For 9 crystals of space group P31m, the lattice parameter a and band gap were calculated with PBE+D4, using CP2K 2026.2. The results are gathered in the table below.

| crystal | a (Å) | band gap (eV) |
|---|---|---|
| AlGa2In3Sb6 | 7.7497 | 0.000 |
| AlGa3In2Sb6 | 7.6704 | 0.000 |
| AlGa2In3As6 | 7.2001 | 0.000 |
| AlGa2In3P6 | 6.9251 | 0.953 |
| Li4Se6CO | 5.9271 | 0.000 |
| AlGa2In3N6 | 5.8103 | 0.530 |
| Li4CS6O | 5.6257 | 0.000 |
| Li3AlGa2O6 | 5.3891 | 1.039 |
| Li3Al2GaO6 | 5.3338 | 1.392 |

Among the crystals in the table, AlGa2In3Sb6 has the largest lattice parameter a (7.7497 Å), and Li3Al2GaO6 has the smallest lattice parameter a (5.3338 Å). There is a tendency in the table for the lattice parameter a to be smaller where the band gap is larger. An exception is AlGa2In3P6. Its band gap (0.953 eV) is larger than that of Li4CS6O (0.000 eV), while its lattice parameter a (6.9251 Å) is larger than that of Li4CS6O (5.6257 Å).